Computed work function and density of states near the Fermi level for films that contain cadmium

The table below lists the work function and density of states near the Fermi level of 11 films that contain cadmium, all calculated with PBEsol in Quantum ESPRESSO 7.5.

| crystal | crystal structure | film | work function (eV) | DOS within 0.2 eV of the Fermi level (states/eV per atom) |
|---|---|---|---|---|
| CdCuSe2(11-20) | R3m | 4.0 Å | 5.651 | 0.8 |
| CdCoO2(10-10) | R-3m | 4.4 Å | 4.630 | 0.6 |
| Nb3Cd2(001) | – | 8 Å, Cd at the surface | 4.211 | 0.9 |
| CdAuSn2(10-10) | – | 12 Å, Sn at the surface | 4.159 | 0.4 |
| GaCdNiSn(10-10) | – | 7 Å, Ga at the surface | 4.127 | 0.4 |
| InCd(110) | P4/nmm | 8.9 Å | 4.082 | 0.4 |
| Li2CdGe2Sn(11-20) | R3m | 8.9 Å | 4.050 | 0.2 |
| Sc9InCd2(111) | – | 8 Å, Cd at the surface | 3.826 | 1.7 |
| MgSc2V2Cd(100) | Cmmm | 7.6 Å | 3.413 | 1.3 |
| Li3Cd(110) | Fm-3m | 9.3 Å | 3.323 | 0.6 |
| SrCaCdPt2(010) | Imm2 | 8.8 Å | 3.315 | 0.5 |

Plotting the density of states near the Fermi level against the work function for these crystals would give a scatter with no clear trend. CdCuSe2(11-20) has the largest work function in the table, 5.651 eV, and SrCaCdPt2(010) the smallest work function, 3.315 eV.